Films with (110) faces: band gap, electron affinity and surface energy

Calculated values of band gap, electron affinity and surface energy are given below for 9 films with (110) faces. All were obtained with PBEsol using VASP.

\begin{tabular}{lrrrrr}
\hline
crystal & crystal structure & film & band gap (eV) & electron affinity (eV) & surface energy (J/m²) \\
\hline
BeTe(110) & zinc blende & 7.9 Å & 1.7 & 3.617 & 0.52 \\
MgGeAs2(110) & I-42d & 6.3 Å & 0.4 & 4.723 & 0.66 \\
MgSiAs2(110) & I-42d & 8.4 Å & 0.9 & 4.348 & 0.71 \\
Ga2AsP(110) & I-42d & 17.7 Å & 0.8 & 4.230 & 0.80 \\
AlAs(110) & zinc blende & 12.0 Å & 0.9 & 4.452 & 0.81 \\
YbH2(110) & Pnma & 5.9 Å & 2.6 & 1.791 & 0.98 \\
ScAlN2(110) & P4/mmm & 8.6 Å & 1.3 & 2.401 & 1.14 \\
LiInO2(110) & I4\_1/amd & 4.6 Å & 1.1 & 3.952 & 1.60 \\
MgO(110) & rock salt & 13.4 Å & 2.2 & 2.523 & 2.36 \\
\hline
\end{tabular}

The largest electron affinity in the table is found for MgGeAs2(110) (4.723 eV), the smallest for YbH2(110) (1.791 eV). Crystals with a larger band gap tend to have a smaller electron affinity. Against this trend, the electron affinity of AlAs(110) (4.452 eV) is larger than that of Ga2AsP(110) (4.230 eV), even though the band gap of AlAs(110) (0.9 eV) is larger than that of Ga2AsP(110) (0.8 eV). A mean electron affinity of 4.438 eV is found for the 4 crystals that contain arsenic, compared with 2.857 eV for the remainder.